**Computed Young's modulus, formation energy and elastic constant C33 for crystals of space group P4/nmm that contain oxygen**

Listed below are the Young's modulus, formation energy and elastic constant C33 of 7 crystals of space group P4/nmm that contain oxygen. All values were calculated with r2SCAN in the unnamed code.

<table>
<tr><th>crystal</th><th>Young's modulus (GPa)</th><th>formation energy (eV/atom)</th><th>C33 (GPa)</th></tr>
<tr><td>BaSrHfTiO6</td><td>279</td><td>−3.513</td><td>345.18</td></tr>
<tr><td>BaSrHfSnO6</td><td>260</td><td>−3.049</td><td>331.75</td></tr>
<tr><td>TaPO5</td><td>194</td><td>−2.791</td><td>185.56</td></tr>
<tr><td>NbPO5</td><td>154</td><td>−2.692</td><td>114.46</td></tr>
<tr><td>WO3</td><td>245</td><td>−2.304</td><td>175.80</td></tr>
<tr><td>MoO3</td><td>178</td><td>−2.041</td><td>81.63</td></tr>
<tr><td>LaZnSbO</td><td>44</td><td>−1.944</td><td>84.13</td></tr>
</table>

As a tendency, a lower formation energy is found together with a higher elastic constant C33. Against this tendency, WO3 has a higher elastic constant C33 than NbPO5 (175.80 GPa and 114.46 GPa) and still a higher formation energy (−2.304 eV/atom and −2.692 eV/atom). The formation energy is highest for LaZnSbO (−1.944 eV/atom) and lowest for BaSrHfTiO6 (−3.513 eV/atom). These calculations do not show whether all of these crystals can be made, and some exist only on paper.